### Crystals of three elements, calculated density and electronic permittivity

The table holds density and electronic permittivity for 13 crystals of three elements. The values come from r2SCAN calculations run in the unnamed code.

| crystal | density (g/cm³) | electronic relative permittivity |
|---|---|---|
| CrPb2O5 (C2/m) | 6.98 | 4.9 |
| LaAgO2 (P6_3/mmc) | 5.95 | 4.5 |
| ScInN2 (Pmn2_1) | 5.20 | 6.4 |
| LiAlO2 (R-3m) | 3.42 | 2.9 |
| ScGaN2 (R-3m) | 5.71 | 8.0 |
| ScCuS2 (I-42d) | 3.43 | 7.6 |
| LiBiO3 (R-3) | 7.05 | 4.5 |
| Al11InO17 (P6_3/mmc) | 3.66 | 3.1 |
| MgSiAs2 (I-42d) | 3.59 | 8.7 |
| V2MoO8 (Cmm2) | 3.74 | 5.6 |
| Ag3Br2Cl (P-3m1) | 6.19 | 5.0 |
| CsInS2 (I4/mcm) | 4.22 | 4.3 |
| BaPb3O4 (I4mm) | 7.99 | 5.4 |

In this table, density and electronic permittivity show no clear relation. Nearly equal density does not mean nearly equal electronic permittivity. For LiAlO2 and ScCuS2 the density is 3.42 g/cm³ and 3.43 g/cm³, the electronic permittivity 2.9 and 7.6.